Point defects in crystals that contain zirconium compared by density of states near the Fermi level, distance to the site's neighbours and change in volume per atom

What this table holds is the density of states near the Fermi level, distance to the site's neighbours and change in volume per atom of 18 point defects in crystals that contain zirconium. None of it is measured: every value comes from r2SCAN calculations run in VASP.

```
crystal     crystal structure                      defect  DOS within 0.4 eV of the Fermi level (states/eV per atom)  mean distance to neighbours (Å)  change in volume (%)
Zr4HfN5                I4/mmm                    12.5% Ti                                                        0.3                            2.259                −1.746
ZrHf4TiN6                  Cm                    12.5% Nb                                                        0.3                            2.269                −0.579
Zr2N                 P4_2/mnm  Hf-doped, cell of 24 atoms                                                        0.4                            2.232                −0.352
ZrMoN2                  P-6m2                    11.1% Hf                                                        0.4                            2.299                −0.252
ZrAl3              Cu3Au type  Hf-doped, cell of 32 atoms                                                        0.4                            2.876                −0.230
Zr3HfCN3                 P3m1                     16.7% O                                                        0.2                            2.469                 0.237
ZrHfTi2Si8                 Cm                      25% Ta                                                        0.3                            2.700                 0.344
Zr4NbN5                  C2/m                       20% O                                                        0.3                            2.377                 0.512
Zr3Hf5N8                 P2/m                     6.25% C                                                        0.3                            2.257                 0.535
ZrTiPd2Si4                 Pm                    6.25% Ge                                                        0.4                            2.720                 0.761
Zr2Ti2C3N                 R3m                      25% Nb                                                        0.2                            2.254                 1.025
ZrHf5N6                 P-6m2                     5.56% B                                                        0.2                            2.289                 1.111
Zr2Ti3N5                 R-3m  Sn-doped, cell of 40 atoms                                                        0.4                            2.181                 1.703
Zr3TiSi4                   Pm  In-doped, cell of 32 atoms                                                        0.3                            2.805                 2.006
ZrAlNi                  P-62m                    11.1% Au                                                        0.5                            2.566                 2.155
ZrHfN2                   Pmma                    12.5% Pb                                                        0.2                            2.515                 2.890
ZrTiCN                 P4/mmm  Pb-doped, cell of 32 atoms                                                        0.3                            2.496                 3.776
Zr2Al4C5                 R-3m                      25% In                                                        0.1                            2.272                 5.791
```

If you run down the column, Hf-doped ZrAl3 has the largest distance to the site's neighbours at 2.876 Å, and Sn-doped Zr2Ti3N5 has the smallest at 2.181 Å. If you try to line up the distances to the site's neighbours against the changes in volume per atom, no clear pattern comes out for these crystals. For Zr3HfCN3 with 16.7% O and Pb-doped ZrTiCN the distance to the site's neighbours barely differs (2.469 Å, 2.496 Å), whereas the change in volume per atom clearly does (0.237 %, 3.776 %). Of the crystals here, 3 contain silicon. Their mean distance to the site's neighbours is 2.742 Å, against 2.374 Å for the others.